### Electron affinity and ionisation energy for a set of films that contain sulfur

For 9 films that contain sulfur, we calculated the electron affinity and ionisation energy with PBEsol as implemented in GPAW 26.7.0 with local orbitals. The crystal structures had been relaxed beforehand with a different method, r2SCAN.

<table>
<tr><th>crystal</th><th>crystal structure</th><th>film</th><th>electron affinity (eV)</th><th>ionisation energy (eV)</th></tr>
<tr><td>Zn2BeS3(11-20)</td><td>P3m1</td><td>7.3 Å</td><td>3.272</td><td>6.27</td></tr>
<tr><td>ZnGa2S4(101)</td><td>I-42m</td><td>9.3 Å</td><td>4.199</td><td>6.24</td></tr>
<tr><td>HfTiS4(010)</td><td>Cmmm</td><td>16.8 Å</td><td>6.101</td><td>6.14</td></tr>
<tr><td>CdS(11-20)</td><td>wurtzite</td><td>10.3 Å</td><td>4.424</td><td>6.13</td></tr>
<tr><td>ZrHfS4(100)</td><td>I-4m2</td><td>10.1 Å</td><td>5.287</td><td>6.09</td></tr>
<tr><td>Cd2SeS(100)</td><td>Pmn2_1</td><td>8.4 Å</td><td>4.393</td><td>5.92</td></tr>
<tr><td>Cd3SeS2(010)</td><td>Imm2</td><td>12.6 Å</td><td>4.624</td><td>5.85</td></tr>
<tr><td>BaMoS4(001)</td><td>I4_1/a</td><td>8.1 Å</td><td>4.521</td><td>5.78</td></tr>
<tr><td>Pb3Se2S(11-20)</td><td>P-3m1</td><td>4.3 Å</td><td>3.083</td><td>4.63</td></tr>
</table>

The data give no clear sign that the electron affinity depends on the ionisation energy.